This table reports calculated electron affinity and minimum direct gap for 15 films that contain antimony. The calculations used HSE06 in VASP. The calculations used structures previously relaxed with PBEsol.

```
crystal            crystal structure                     film  electron affinity (eV)  minimum direct gap (eV)
Al6SbAsP4(100)                     –   8 Å, Sb at the surface                    4.08                     2.25
In3SbAs2(11-20)                 P3m1                    4.4 Å                    3.38                     2.21
Al5Sb3P2(11-20)                    –   11 Å, P at the surface                    3.84                     2.01
AlSb(110)                          –  13 Å, Sb at the surface                    4.02                     1.88
Al2GaSbAs2(11-20)               P3m1                    8.3 Å                    3.95                     1.85
Ga2InSb3(11-20)                 P3m1                    8.8 Å                    3.76                     1.57
InSb(110)                zinc blende                    9.2 Å                    3.56                     1.46
AlGaSbAs(11-20)                  R3m                   12.6 Å                    3.90                     1.35
GaSb(10-10)                 wurtzite                   14.9 Å                    3.77                     1.28
Sr2Zn2SbAsF2(100)                  –   8 Å, Sb at the surface                    2.46                     1.28
Ca4Sb2Se(11-20)                P-6m2                    7.4 Å                    2.72                     1.21
In5Sb2As3(110)                     –  11 Å, Sb at the surface                    3.82                     1.09
LiSbTe2(100)                 P-42_1m                   14.6 Å                    4.29                     1.07
Al3Sb2As(11-20)                 P3m1                    6.4 Å                    4.87                     0.70
BeSnSb2(110)                       –  11 Å, Sb at the surface                    4.53                     0.67
```

The electron affinity ranges from 2.46 eV for Sr2Zn2SbAsF2(100) to 4.87 eV for Al3Sb2As(11-20). No clear relation between minimum direct gap and electron affinity is apparent in this table.